# Crystals of space group Amm2 that contain arsenic compared by lattice parameter b, band gap and volume per atom

Here are 10 crystals of space group Amm2 that contain arsenic with their lattice parameter b, band gap and volume per atom. The values come from LDA calculations run in VASP 6.6.1. The mean atomic mass isn't a calculated result. It follows directly from the formula.

```
crystal      b (Å)  mean atomic mass (u)  band gap (eV)  volume per atom (Å³)
HfTiOs2As2   11.17                126.11          0.000                  15.3
Ga3InAs2N2    7.07                 62.73          0.000                  17.1
Ga4AsP3       7.71                 55.84          1.195                  20.2
Al4AsP3       7.77                 34.47          1.178                  20.7
Ga3InAs2P2    7.93                 66.97          0.531                  22.1
AlGa2InAs4    8.09                 72.62          0.372                  23.5
In4As3N       8.19                 87.26          0.000                  23.9
In4AsP3       8.32                 78.39          0.294                  25.5
Ga2In2SbAs3   8.40                 89.45          0.000                  26.2
Ga3InSb2As2   8.43                 89.67          0.000                  26.3
```

Broadly, the crystals with a larger band gap are the ones with a lower mean atomic mass, though there are exceptions. In4AsP3 and Ga3InAs2N2 go against it. The band gap of In4AsP3 is larger than that of Ga3InAs2N2 (0.294 eV and 0.000 eV), but the mean atomic mass of In4AsP3 is higher: 78.39 u compared with 62.73 u.

Whether each of these crystals can actually be made isn't something these calculations reveal, and some of them exist only on paper.